Electron affinity and band gap for a set of films that contain hydrogen

Each of the 17 films that contain hydrogen below was calculated with r2SCAN in VASP, and the table gives the resulting electron affinity and band gap. The crystal structures were relaxed beforehand with PBE, a different method from the one used for these values.

```json
[
  {"crystal": "Sr3H4Br2(111)", "crystal structure": "–", "film": "10 Å, Br at the surface", "electron affinity (eV)": 4.6, "band gap (eV)": 2.382},
  {"crystal": "Sn3H(110)", "crystal structure": "–", "film": "14 Å, H-capped, H at the surface", "electron affinity (eV)": 4.4, "band gap (eV)": 0.176},
  {"crystal": "Sr3H4Cl2(111)", "crystal structure": "–", "film": "10 Å, Cl at the surface", "electron affinity (eV)": 4.3, "band gap (eV)": 2.444},
  {"crystal": "Ge4H(0001)", "crystal structure": "–", "film": "13 Å, H-capped, H at the surface", "electron affinity (eV)": 4.2, "band gap (eV)": 0.249},
  {"crystal": "Ge3H(0001)", "crystal structure": "–", "film": "10 Å, H-capped, H at the surface", "electron affinity (eV)": 4.2, "band gap (eV)": 0.375},
  {"crystal": "AlH3(010)", "crystal structure": "Pnnm", "film": "3.7 Å", "electron affinity (eV)": 2.7, "band gap (eV)": 3.858},
  {"crystal": "SrH2(111)", "crystal structure": "–", "film": "10 Å, H at the surface", "electron affinity (eV)": 2.4, "band gap (eV)": 2.008},
  {"crystal": "LiMgH3(11-20)", "crystal structure": "R3c", "film": "7.4 Å", "electron affinity (eV)": 2.2, "band gap (eV)": 3.474},
  {"crystal": "MgH2(001)", "crystal structure": "rutile", "film": "6.0 Å", "electron affinity (eV)": 1.8, "band gap (eV)": 4.157},
  {"crystal": "Li2HIO(001)", "crystal structure": "Pnma", "film": "13.2 Å", "electron affinity (eV)": 1.7, "band gap (eV)": 4.389},
  {"crystal": "Sr2H3I(11-20)", "crystal structure": "P-3m1", "film": "8.5 Å", "electron affinity (eV)": 1.0, "band gap (eV)": 3.063},
  {"crystal": "Sr3H2F4(111)", "crystal structure": "–", "film": "10 Å, H at the surface", "electron affinity (eV)": 0.9, "band gap (eV)": 4.897},
  {"crystal": "KBH4(110)", "crystal structure": "F-43m", "film": "4.7 Å", "electron affinity (eV)": 0.8, "band gap (eV)": 6.259},
  {"crystal": "K2SiHF5(110)", "crystal structure": "–", "film": "12 Å, H at the surface", "electron affinity (eV)": 0.5, "band gap (eV)": 5.649},
  {"crystal": "RbBH4(001)", "crystal structure": "F-43m", "film": "7.0 Å", "electron affinity (eV)": 0.5, "band gap (eV)": 6.356},
  {"crystal": "K2HCl(11-20)", "crystal structure": "R-3m", "film": "4.3 Å", "electron affinity (eV)": 0.5, "band gap (eV)": 3.780},
  {"crystal": "CsH(110)", "crystal structure": "CsCl type", "film": "13.6 Å", "electron affinity (eV)": 0.4, "band gap (eV)": 2.608}
]
```

The largest electron affinity in the set belongs to Sr3H4Br2(111) at 4.6 eV, the smallest to CsH(110) at 0.4 eV. Crystals with a larger band gap mostly have a smaller electron affinity, though not in every case. Li2HIO(001) and CsH(110) go the other way. Although the band gap of Li2HIO(001) is larger (4.389 eV versus 2.608 eV), its electron affinity of 1.7 eV is larger than the 0.4 eV found for CsH(110). Averaged over the 3 crystals that contain potassium, the electron affinity is 0.6 eV. Over the rest it is 2.5 eV.